Point defects in crystals that contain phosphorus and their change in volume per atom and distance to the site's neighbours

The table lists change in volume per atom and distance to the site's neighbours for 11 point defects in crystals that contain phosphorus. All values were calculated with PBE in VASP.

```
crystal    crystal structure                                           defect  change in volume (%)  mean distance to neighbours (Å)
Al2GaP3                 P3m1                                         16.7% Si                   1.6                           2.4882
InBP2                    R3m                                         14.3% Zn                  -3.3                           2.3213
Al2InAsP2                 Cm                                         12.5% Se                   1.6                           2.6484
AlInB2P4                 R3m                       Ge-doped, cell of 32 atoms                   3.7                           2.4249
Al7As6P                 Imm2                       Cd-doped, cell of 28 atoms                   1.5                           2.6000
AlGa4As4P                R3m                       Sn-doped, cell of 30 atoms                   1.7                           2.5944
Au2PTe3I2                 Pm  8.33% Se, −1% biaxial strain in the (001) plane                  -0.8                           2.5800
Al3PN2                  P3m1                       Fe-doped, cell of 36 atoms                  -0.2                           2.1146
Al6Sb4AsP               C222                       Si-doped, cell of 24 atoms                  -2.2                           2.4522
LaFe4P12                Im-3                                         12.5% Al                   2.4                           2.4572
Cs2TiPS                 Pmmm                       Si-doped, cell of 25 atoms                   0.6                           2.6568
```

The change in volume per atom and the distance to the site's neighbours of these crystals vary independently, as far as the table shows. Of all entries, Ge-doped AlInB2P4 has the largest change in volume per atom (3.7 %) and InBP2 with 14.3% Zn the smallest (-3.3 %).